**Mean nearest-neighbour distance, elastic constant C33, elastic constant C12 and shear modulus across crystals that contain titanium**

The table lists mean nearest-neighbour distance, elastic constant C33, elastic constant C12 and shear modulus for 10 crystals that contain titanium. All values were calculated with MACE-MPA-0 in MACE 0.3.16.

| crystal | mean nearest-neighbour distance (Å) | C33 (GPa) | C12 (GPa) | shear modulus (GPa) |
|---|---|---|---|---|
| HfTi2Pb3O9 (P4mm) | 2.037 | 49.7 | 83 | 22.03 |
| TiCd2SnO6 (R3) | 2.043 | 167.4 | 126 | 39.32 |
| TiVGe2 (P4/mmm) | 2.527 | 301.7 | 157 | 47.23 |
| Ti7Al4Cu3 (P4mm) | 2.756 | 161.3 | 79 | 54.37 |
| Ca2TiPbO6 (P4/mmm) | 2.154 | 265.4 | 119 | 66.89 |
| TiSnPb2O6 (P4/mmm) | 2.153 | 259.2 | 109 | 80.81 |
| Ti5AlRuC3 (R3m) | 2.238 | 272.5 | 119 | 86.44 |
| Ba3Zr2TiO9 (P4/mmm) | 2.232 | 283.9 | 90 | 89.92 |
| KLaTi2O6 (P4/mmm) | 2.116 | 320.4 | 104 | 98.07 |
| TiZn2SiO6 (R3) | 1.868 | 301.2 | 165 | 104.50 |

The shear modulus ranges from 22.03 GPa for HfTi2Pb3O9 to 104.50 GPa for TiZn2SiO6. There is a tendency here. A higher elastic constant C33 mostly means a higher shear modulus. TiVGe2 and TiSnPb2O6 are one exception. The elastic constant C33 of TiVGe2 is higher (301.7 GPa against 259.2 GPa). But its shear modulus is lower (47.23 GPa against 80.81 GPa).